This entry collects the outward shift of the neighbours and maximum shift of a host atom of 13 indium vacancies. All values come from PBEsol calculations run in GPAW 26.7.0.

| crystal | crystal structure | defect | mean outward shift of neighbours (Å) | max. shift of a host atom (Å) |
|---|---|---|---|---|
| GaInAu | half-Heusler | In vacancy, cell of 23 atoms | −0.1 | 0.1 |
| MgIn2 | I4/mmm | In vacancy, cell of 26 atoms | 0.0 | 0.1 |
| Na2Li4InSb | R-3m | In vacancy, cell of 31 atoms | 0.1 | 0.2 |
| InCuSeS | Pmm2 | In vacancy, cell of 31 atoms | −0.2 | 0.3 |
| AlGaIn2As4 | R3m | In vacancy (site 2 of 2), cell of 31 atoms | −0.3 | 0.4 |
| InAs | zinc blende | In vacancy, cell of 31 atoms | −0.4 | 0.4 |
| Al3In2Sb2As3 | Cm | In vacancy (next to 4 As), cell of 29 atoms | −0.3 | 0.4 |
| GaInAs2 | R3m | In vacancy, cell of 27 atoms | −0.4 | 0.5 |
| GaInS2 | Pmn2_1 | In vacancy, cell of 31 atoms | 0.2 | 0.6 |
| In4SbAsP2 | P-4m2 | In vacancy (next to 2 P and 2 Sb), −0.75% biaxial strain in the (001) plane, cell of 31 atoms | −0.5 | 0.6 |
| Li2InIr | F-43m | In vacancy, cell of 31 atoms | −0.4 | 0.8 |
| InBiS3 | P2_1/m | In vacancy, cell of 29 atoms | 0.3 | 1.1 |
| In2Bi | P-6m2 | In vacancy (11-fold site), cell of 26 atoms | 0.0 | 1.7 |

No consistent pattern links the outward shift of the neighbours to the maximum shift of a host atom among these crystals.